## Basal-plane product of resistivity and mean free path, elastic constant C33 and longitudinal speed of sound in crystals that contain ruthenium

The table below lists 17 crystals that contain ruthenium. For each crystal it gives the basal-plane product of resistivity and mean free path, elastic constant C33 and longitudinal speed of sound. All values were calculated with PBEsol in the unnamed code.

```json
[
  {"crystal": "AuRu", "structure": "WC type", "basal-plane product of resistivity and mean free path (×10⁻¹⁶ Ω m²)": 6.207, "C33 (GPa)": 340, "longitudinal speed of sound (km/s)": 4.50},
  {"crystal": "Ta3GaRu2", "structure": "P4/mmm", "basal-plane product of resistivity and mean free path (×10⁻¹⁶ Ω m²)": 9.586, "C33 (GPa)": 272, "longitudinal speed of sound (km/s)": 4.64},
  {"crystal": "TiAgRuW", "structure": "P4mm", "basal-plane product of resistivity and mean free path (×10⁻¹⁶ Ω m²)": 11.592, "C33 (GPa)": 171, "longitudinal speed of sound (km/s)": 4.85},
  {"crystal": "TiTa2Ru3", "structure": "P4/mmm", "basal-plane product of resistivity and mean free path (×10⁻¹⁶ Ω m²)": 8.568, "C33 (GPa)": 349, "longitudinal speed of sound (km/s)": 5.38},
  {"crystal": "AlCuIrRu", "structure": "P4mm", "basal-plane product of resistivity and mean free path (×10⁻¹⁶ Ω m²)": 7.458, "C33 (GPa)": 242, "longitudinal speed of sound (km/s)": 5.47},
  {"crystal": "NiCu2Ru", "structure": "I4/mmm", "basal-plane product of resistivity and mean free path (×10⁻¹⁶ Ω m²)": 10.478, "C33 (GPa)": 249, "longitudinal speed of sound (km/s)": 5.47},
  {"crystal": "NiAgRu2", "structure": "I4/mmm", "basal-plane product of resistivity and mean free path (×10⁻¹⁶ Ω m²)": 5.062, "C33 (GPa)": 294, "longitudinal speed of sound (km/s)": 5.55},
  {"crystal": "Cu2RuMo", "structure": "P4/mmm", "basal-plane product of resistivity and mean free path (×10⁻¹⁶ Ω m²)": 5.418, "C33 (GPa)": 280, "longitudinal speed of sound (km/s)": 5.69},
  {"crystal": "TiPtRuSi2", "structure": "I-4m2", "basal-plane product of resistivity and mean free path (×10⁻¹⁶ Ω m²)": 15.249, "C33 (GPa)": 351, "longitudinal speed of sound (km/s)": 5.74},
  {"crystal": "AlCuRu2", "structure": "I-4m2", "basal-plane product of resistivity and mean free path (×10⁻¹⁶ Ω m²)": 8.257, "C33 (GPa)": 283, "longitudinal speed of sound (km/s)": 5.88},
  {"crystal": "TiCuRu2", "structure": "P4/mmm", "basal-plane product of resistivity and mean free path (×10⁻¹⁶ Ω m²)": 6.965, "C33 (GPa)": 267, "longitudinal speed of sound (km/s)": 5.95},
  {"crystal": "TaAl2Ru3", "structure": "P4/mmm", "basal-plane product of resistivity and mean free path (×10⁻¹⁶ Ω m²)": 14.166, "C33 (GPa)": 406, "longitudinal speed of sound (km/s)": 6.15},
  {"crystal": "Ti3AlRu2", "structure": "P4/mmm", "basal-plane product of resistivity and mean free path (×10⁻¹⁶ Ω m²)": 17.343, "C33 (GPa)": 191, "longitudinal speed of sound (km/s)": 6.36},
  {"crystal": "AlNiRu", "structure": "P3m1", "basal-plane product of resistivity and mean free path (×10⁻¹⁶ Ω m²)": 13.534, "C33 (GPa)": 441, "longitudinal speed of sound (km/s)": 6.43},
  {"crystal": "AlNiRuMo", "structure": "P4mm", "basal-plane product of resistivity and mean free path (×10⁻¹⁶ Ω m²)": 7.144, "C33 (GPa)": 291, "longitudinal speed of sound (km/s)": 6.46},
  {"crystal": "NbAl2Ru3", "structure": "P-3m1", "basal-plane product of resistivity and mean free path (×10⁻¹⁶ Ω m²)": 14.769, "C33 (GPa)": 384, "longitudinal speed of sound (km/s)": 6.63},
  {"crystal": "IrRu5", "structure": "R32", "basal-plane product of resistivity and mean free path (×10⁻¹⁶ Ω m²)": 5.842, "C33 (GPa)": 720, "longitudinal speed of sound (km/s)": 6.68}
]
```

Let us start with the basal-plane product of resistivity and mean free path. Ti3AlRu2 has the largest basal-plane product of resistivity and mean free path in the table, at 17.343 ×10⁻¹⁶ Ω m². NiAgRu2 has the smallest, at 5.062 ×10⁻¹⁶ Ω m². Sorting the crystals by longitudinal speed of sound does not sort them by basal-plane product of resistivity and mean free path. No clear link between the two appears here. NbAl2Ru3 and IrRu5 make an instructive pair. The longitudinal speed of sound is 6.63 km/s for NbAl2Ru3 and 6.68 km/s for IrRu5. The basal-plane product of resistivity and mean free path, however, is 14.769 ×10⁻¹⁶ Ω m² for NbAl2Ru3 and 5.842 ×10⁻¹⁶ Ω m² for IrRu5.